### Point defects in crystals that contain arsenic: substitution energy and change in volume per atom

We run UPET with PET-MAD-S 1.6 on 17 point defects in crystals that contain arsenic and report their calculated substitution energy and change in volume per atom in the table.

```
crystal       crystal structure                      defect  substitution energy (eV)  change in volume (%)
YCuAs2                   P4/nmm  Sn-doped, cell of 32 atoms                       1.8                  1.33
Ga3AlAs4                   Pmm2  Si-doped, cell of 32 atoms                       0.8                 -0.31
Al3Ga2Sb2As3                R3m  Si-doped, cell of 30 atoms                       1.6                 -0.11
Ga4As3N                   P-43m  Se-doped, cell of 32 atoms                      -0.5                  0.58
In4SbAs2P                  P3m1  Sn-doped, cell of 32 atoms                       1.2                  1.90
In8As5N3                  I-4m2  Sb-doped, cell of 32 atoms                       1.0                  1.57
Cu3AsS4                   I-42m  Si-doped, cell of 32 atoms                      -2.1                 -1.17
AlInAsP                      Pm  Pb-doped, cell of 24 atoms                       1.3                  1.24
AlAs                   wurtzite  Te-doped, cell of 48 atoms                       0.1                  1.14
Sn4As3                     R-3m  Sb-doped, cell of 28 atoms                       0.3                  1.41
In5As2P3                    R3m  Ge-doped, cell of 30 atoms                       1.5                  0.19
BeSnAs2                     R3m  In-doped, cell of 28 atoms                      -0.2                 -0.19
CaMgZn4As4                 P2/m  Na-doped, cell of 40 atoms                       1.7                 -0.51
GaAlAs2                      Cm  Zn-doped, cell of 36 atoms                       0.5                 -0.25
In6SbAs5                     Pm  Si-doped, cell of 24 atoms                       1.5                 -0.46
Al2BAs3                    P3m1  Ge-doped, cell of 24 atoms                       1.9                  0.12
ZnGeAsP                     R3m  Al-doped, cell of 28 atoms                      -0.6                  0.71
```

We find no clear link between the substitution energy and the change in volume per atom in this set. The change in volume per atom reaches its maximum for Sn-doped In4SbAs2P (1.90 %) and its minimum for Si-doped Cu3AsS4 (-1.17 %). Defect energies refer to neutral defects, with atoms exchanged with the pure elements.